All 11 point defects in crystals that contain lead in the table were calculated in VASP 6.6.1 with PBEsol, and the change in volume per atom, density of states near the Fermi level and distance to the site's neighbours given are the resulting values.

| crystal | crystal structure | defect | change in volume (%) | DOS within 0.4 eV of the Fermi level (states/eV per atom) | mean distance to neighbours (Å) |
|---|---|---|---|---|---|
| Ag5Pb2O6 | P-31m | Al-doped, cell of 26 atoms | -6.414 | 0.078 | 1.97 |
| CaPbBi2 | P4/mmm | 25% Ag | -3.305 | 0.470 | 3.38 |
| NaPb3 | Cu3Au type | 16.7% In | -2.056 | 0.443 | 3.41 |
| MgGePb2N4 | I-4 | Li-doped, cell of 32 atoms | -0.943 | 0.231 | 2.08 |
| SnPbTe2 | Pmma | 12.5% In | -0.673 | 0.196 | 3.22 |
| Li3Pb | Fm-3m | In-doped, cell of 32 atoms | -0.141 | 0.321 | 2.88 |
| Au2PbP2 | Cmcm | Cd-doped, cell of 30 atoms | 0.841 | 0.313 | 2.50 |
| CaSnPb2 | P4/mmm | 25% Sr | 1.230 | 0.408 | 3.45 |
| TiNbPb2O6 | P4/mmm | 16.7% N | 2.817 | 0.001 | 2.07 |
| Ga4SiPb | R3m | 25% Sn | 6.530 | 0.462 | 3.14 |
| Si3Pb3N8 | C2 | 12.5% S | 10.540 | 0.202 | 2.25 |

- CaPbBi2 with 25% Ag has the highest density of states near the Fermi level in the table, at 0.470 states/eV per atom, while TiNbPb2O6 with 16.7% N has the lowest density of states near the Fermi level, at 0.001 states/eV per atom.
- The density of states near the Fermi level and the distance to the site's neighbours go roughly together in this table, in that a higher density of states near the Fermi level usually comes with a larger distance to the site's neighbours.
- One exception is Cd-doped Au2PbP2 against SnPbTe2 with 12.5% In: Cd-doped Au2PbP2 has the higher density of states near the Fermi level (0.313 states/eV per atom against 0.196 states/eV per atom), yet its distance to the site's neighbours is smaller, at 2.50 Å compared with 3.22 Å.